# Calculated volume per atom and density of states near the Fermi level of crystals that contain vanadium

Calculations with mBEEF in VASP 6.6.1 supply the volume per atom and density of states near the Fermi level of the 7 crystals that contain vanadium gathered in the following table. Unlike the other columns, the mean atomic mass comes from the formula, not from the calculations.

```
crystal   structure  volume per atom (Å³)  DOS within 0.2 eV of the Fermi level (states/eV per atom)  mean atomic mass (u)
Nb4VC2N3      P-6m2                 10.54                                                      0.479                    49
Ti3VC4       I4/mmm                  9.72                                                      0.296                    30
Ta2VC3        P-3m1                 10.26                                                      0.381                    75
VCrNi8         P4/m                 10.53                                                      1.176                    57
Ti2VC3        P-3m1                  9.63                                                      0.325                    30
VMo3           Immm                 14.78                                                      0.492                    85
V3Ru           Cmcm                 13.10                                                      0.531                    63
```

Across the table, the density of states near the Fermi level is highest for VCrNi8 (1.176 states/eV per atom) and lowest for Ti3VC4 (0.296 states/eV per atom). Broadly, the density of states near the Fermi level and the volume per atom move in the same direction: the higher the one, the larger the other, with some exceptions. An exception appears with VCrNi8 and VMo3. Although VCrNi8 has the higher density of states near the Fermi level (1.176 states/eV per atom against 0.492 states/eV per atom), its volume per atom of 10.53 Å³ is smaller than the 14.78 Å³ of VMo3. Among the 4 crystals that contain carbon, the mean density of states near the Fermi level is 0.370 states/eV per atom, compared with 0.733 states/eV per atom for the remaining ones.